For 19 crystals that contain lead, the table gives the volume per atom, formation energy and net spin moment per atom as calculated with PBE in VASP.

```
crystal	structure	volume per atom (Å³)	formation energy (eV/atom)	net moment per atom (μB)
GdHgPb	P6_3/mmc	27.5	-0.34	2.39
Ca3Mn4Pb4	I-42m	24.8	-0.01	0.00
GdZnPb	P6_3/mmc	24.8	-0.35	2.40
Y12Ni6Pb	Im-3	24.3	-0.39	0.00
Hf4MnPb2	I4/mcm	23.4	-0.14	0.00
CoPdPbBi	Amm2	20.6	0.09	0.00
Hf3Co4Pb4	Immm	18.9	0.21	0.00
Co2PbSb	Amm2	18.0	0.23	0.00
Mn5Ga3Pb2	Cmcm	17.0	0.21	1.39
Cr3Fe3Pb2	P-6m2	15.4	0.43	0.94
Sr2RuPbO6	I4/m	14.5	-1.76	0.25
CrPbO2	P4/mmm	14.5	-1.20	0.00
MnPbO2	R-3m	14.1	-1.14	0.98
RuSnPb2O6	P4/mmm	13.4	-1.12	0.15
TaFePb2O6	Pmm2	13.3	-1.77	0.43
BaRu2PbO6	Imm2	13.0	-1.35	0.38
PtMoPb2H12	C2/m	11.9	0.32	0.14
Mn6GePbC2	P4/mmm	11.7	0.03	0.78
Ni2PbAs2H2O10	C2/m	11.6	-1.05	0.12
```

Across the table, volume per atom and formation energy vary without a clear pattern between them. For formation energy, the values run between −1.77 eV/atom for TaFePb2O6 and 0.43 eV/atom for Cr3Fe3Pb2. The 7 crystals that contain oxygen have a mean formation energy of −1.34 eV/atom, the others one of 0.02 eV/atom.